Calculated band gaps of crystals of space group P6_3mc

FLEUR MaX-R8.1 calculations with PBEsol gave the band gaps of the 10 crystals of space group P6_3mc in the table. All crystal structures had been relaxed with r2SCAN before these calculations. The mean atomic mass is taken from the formula, not computed.

\begin{tabular}{lrr}
\hline
crystal & mean atomic mass (u) & band gap (eV) \\
\hline
LaAuGe & 136 & 0.0 \\
RuMoCN & 56 & 0.0 \\
KSnSb & 93 & 0.3 \\
KSnAs & 78 & 0.3 \\
HfC & 95 & 0.7 \\
KSnP & 63 & 0.8 \\
Si2SnC3 & 35 & 1.0 \\
NaSnN & 52 & 1.0 \\
Si2GeC3 & 27 & 1.6 \\
ZnS & 49 & 2.1 \\
\hline
\end{tabular}

A higher mean atomic mass generally goes with a smaller band gap here, though not in every case. The tendency fails for HfC compared with RuMoCN. Its mean atomic mass is higher (95 u against 56 u), but its band gap is larger (0.7 eV against 0.0 eV).